## Table of Poisson's ratio, band gap and density for crystals of space group P-3m1

Here we report calculated Poisson's ratio, band gap and density for 9 crystals of space group P-3m1. All values come from PBEsol calculations run in GPAW 26.7.0.

```
crystal     Poisson's ratio  band gap (eV)  density (g/cm³)
CdAg2S2               0.438            0.0            6.813
AlCu2Ru               0.320            0.0            8.265
BaPb2P2               0.296            0.0            6.790
Mg2GeO4               0.268            3.3            3.953
CaCd2As2              0.264            0.3            5.879
Ca2MgTe3              0.253            1.5            4.596
Sr3HfTi2O9            0.250            2.2            6.024
LiCrS2                0.238            0.4            3.335
BaMg2As2              0.211            1.0            4.202
```

The Poisson's ratio and the density largely go together in this set: a higher Poisson's ratio usually comes with a higher density. Compare Mg2GeO4 and Sr3HfTi2O9. Mg2GeO4 has the higher Poisson's ratio, 0.268 against 0.250, yet the density of Mg2GeO4, at 3.953 g/cm³, is lower than the 6.024 g/cm³ of Sr3HfTi2O9. Of the crystals listed, 3 contain magnesium. Their Poisson's ratio averages 0.244, against 0.301 for the remaining ones. Looking at the Poisson's ratio, the largest value belongs to CdAg2S2 (0.438) and the smallest to BaMg2As2 (0.211).

It is worth keeping in mind that PBEsol usually yields band gaps smaller than the measured ones.